Crystals of space group I-4: mean nearest-neighbour distance and band gap

The table covers 13 crystals of space group I-4. For each one it lists the mean nearest-neighbour distance and band gap, as calculated in the unnamed code with r2SCAN.

\begin{tabular}{lrr}
\hline
crystal & mean nearest-neighbour distance (Å) & band gap (eV) \\
\hline
HfGe2SnO8 & 1.829 & 3.174 \\
CuAuRe2O8 & 1.833 & 0.851 \\
LiSiBO4 & 1.570 & 7.401 \\
ZrTiSi2O8 & 1.719 & 2.828 \\
NaInRe2O8 & 1.889 & 1.816 \\
ZnGePbSe4 & 2.477 & 0.842 \\
Li2HgSiSe4 & 2.402 & 2.374 \\
Pt3P & 2.352 & 0.000 \\
Si2Ge4SnPb & 2.478 & 0.173 \\
BeCu2GeSe4 & 2.304 & 0.617 \\
InTlTeS4 & 2.541 & 1.328 \\
ZnCdSi2Bi4 & 2.726 & 0.000 \\
AlGaAg2Se4 & 2.467 & 1.300 \\
\hline
\end{tabular}

The largest mean nearest-neighbour distance in the table belongs to ZnCdSi2Bi4, at 2.726 Å, and the smallest to LiSiBO4, at 1.570 Å. Compare mean nearest-neighbour distance and band gap and you find that the larger the mean nearest-neighbour distance, the smaller the band gap, in most but not all cases.

A counterexample is InTlTeS4, which has a larger mean nearest-neighbour distance than Pt3P (2.541 Å against 2.352 Å) and still a band gap that is larger (1.328 eV against 0.000 eV). Li2HgSiSe4 and CuAuRe2O8 form another exception. Li2HgSiSe4 has the larger mean nearest-neighbour distance (2.402 Å against 1.833 Å), yet its band gap is larger, with 2.374 eV compared with 0.851 eV for CuAuRe2O8.